### Computed formation energy and band gap of crystals that contain lithium

This table holds calculated formation energy and band gap for 11 crystals that contain lithium. The calculations used PBE and were run in ABINIT 10.8.3.

| crystal | formation energy (eV/atom) | band gap (eV) |
|---|---|---|
| LiCuH2 (P6_3/mmc) | -0.0184 | 0.000 |
| Li2Y2MgSn (P-6m2) | -0.2748 | 0.000 |
| Li2TaNbS6 (R3) | -1.0393 | 1.146 |
| Li2BiAsO6 (R3) | -1.3137 | 1.539 |
| NaLiO (half-Heusler) | -1.3709 | 2.963 |
| Li4TiS3O (Cmc2_1) | -1.5646 | 1.818 |
| LiGaO2 (Pna2_1) | -2.0051 | 3.241 |
| Cs2NaLiSiO4 (P1) | -2.0460 | 3.284 |
| Li2HfMoO6 (R3) | -2.4644 | 2.544 |
| LiInF4 (R-3m) | -2.5446 | 3.829 |
| Li4AgF5 (R-3m) | -2.5679 | 2.216 |

Averaged over the 6 crystals that contain oxygen, the band gap is 2.565 eV. For the rest it is 1.438 eV. The band gap and the formation energy tend to move in opposite directions in this set. Against this trend, LiGaO2 has a formation energy of -2.0051 eV/atom, which is higher than the -2.5679 eV/atom of Li4AgF5, although its band gap of 3.241 eV is larger than the 2.216 eV of Li4AgF5.